## Table of calculated Debye temperature and Young's modulus for crystals of four elements

For 10 crystals of four elements, the Debye temperature and Young's modulus given in the table were obtained from Stillinger-Weber calculations performed with LAMMPS 22 Jul 2025.

```
crystal             elastic Debye temperature (K)  Young's modulus (GPa)
ZnCd2Hg2Te5 (Imm2)                          167.6                   46.2
Cd3HgTe3Se (Cm)                             185.1                   52.6
ZnCd3Te3Se (Amm2)                           207.2                   57.6
Zn5HgTe3Se3 (P3m1)                          233.9                   69.8
Cd6TeSe4S (Cm)                              250.0                   75.3
Cd4TeSeS2 (P3m1)                            259.6                   76.7
Zn5HgTe3S3 (P3m1)                           274.9                   86.0
ZnCd2HgS4 (Pc)                              281.8                   83.2
Zn2Cd9HgS12 (Cm)                            316.3                   95.0
Zn3CdTeS3 (P3m1)                            331.7                  101.0
```

Of all entries, Zn3CdTeS3 shows the highest Young's modulus, 101.0 GPa, and ZnCd2Hg2Te5 the lowest, 46.2 GPa. The Debye temperature and the Young's modulus tend to increase together, so that crystals whose Debye temperature is higher mostly show a higher Young's modulus. Not all pairs follow the trend. For ZnCd2HgS4, the Debye temperature is higher than for Zn5HgTe3S3 (281.8 K against 274.9 K), while the Young's modulus of ZnCd2HgS4 (83.2 GPa) is lower than that of Zn5HgTe3S3 (86.0 GPa).